# Distance to the site's neighbours and change in volume per atom of point defects in crystals that contain nitrogen

All values in the table are calculated results: the distance to the site's neighbours and change in volume per atom of 9 point defects in crystals that contain nitrogen, obtained with CHGNet 0.3.0 in the chgnet package.

\begin{tabular}{lrrrr}
\hline
crystal & crystal structure & defect & mean distance to neighbours (Å) & change in volume (\%) \\
\hline
ScN & rock salt & Ta-doped, cell of 32 atoms & 2.1568 & -0.8 \\
HfN & rock salt & 6.25\% Zr & 2.3019 & 0.3 \\
W2MoN3 & Amm2 & 16.7\% P, +1\% biaxial strain in the (001) plane & 2.3582 & 6.2 \\
Y3ScAl4In4N12 & P3m1 & S-doped, cell of 24 atoms & 2.5678 & 7.7 \\
YScN2 & P4/mmm & S-doped, cell of 32 atoms & 2.5742 & 2.6 \\
Si3N4 & I-43d & Ge-doped, cell of 28 atoms & 1.8486 & 1.6 \\
Ta3CN2 & Amm2 & 5.56\% Bi & 2.3944 & 2.1 \\
ScAlN2 & R-3m & 25\% Si & 2.7429 & 19.7 \\
YN & rock salt & O-doped, cell of 32 atoms & 2.4958 & 0.0 \\
\hline
\end{tabular}

Of all the crystals in the table, ScAlN2 with 25% Si has the largest distance to the site's neighbours (2.7429 Å) and Ge-doped Si3N4 the smallest (1.8486 Å). In general, the change in volume per atom and the distance to the site's neighbours go up together, although not in every case. This does not hold for W2MoN3 with 16.7% P and O-doped YN, though: the change in volume per atom of W2MoN3 with 16.7% P is larger (6.2 % compared with 0.0 %), yet its distance to the site's neighbours is smaller than that of O-doped YN (2.3582 Å compared with 2.4958 Å). For the 3 crystals in the table that contain yttrium, the mean distance to the site's neighbours comes to 2.5459 Å. For all the others it is 2.3005 Å.